Elastic constant C12, elastic constant C11, density and Young's modulus of crystals of the CsCl type that contain yttrium

The values of elastic constant C12, elastic constant C11, density and Young's modulus in this table are calculated, not measured. They come from PBE runs in GPAW for 7 crystals of the CsCl type that contain yttrium.

\begin{tabular}{lrrrr}
\hline
crystal & C12 (GPa) & C11 (GPa) & density (g/cm³) & Young's modulus (GPa) \\
\hline
YAu & 64 & 128 & 10.1 & 88.1 \\
YAg & 54 & 94 & 6.8 & 72.5 \\
YHg & 53 & 89 & 9.3 & 72.2 \\
YCu & 50 & 110 & 6.0 & 87.1 \\
YZn & 46 & 91 & 5.6 & 84.9 \\
YMg & 36 & 53 & 3.4 & 55.2 \\
CaY & 25 & 34 & 3.0 & 32.8 \\
\hline
\end{tabular}

The elastic constant C12 and the density tend to rise together. Some crystals do not follow this. YAg and YHg do not fit the tendency. The elastic constant C12 is 54 GPa for YAg and 53 GPa for YHg. The density is 6.8 g/cm³ for YAg and 9.3 g/cm³ for YHg, so the density of YAg is lower.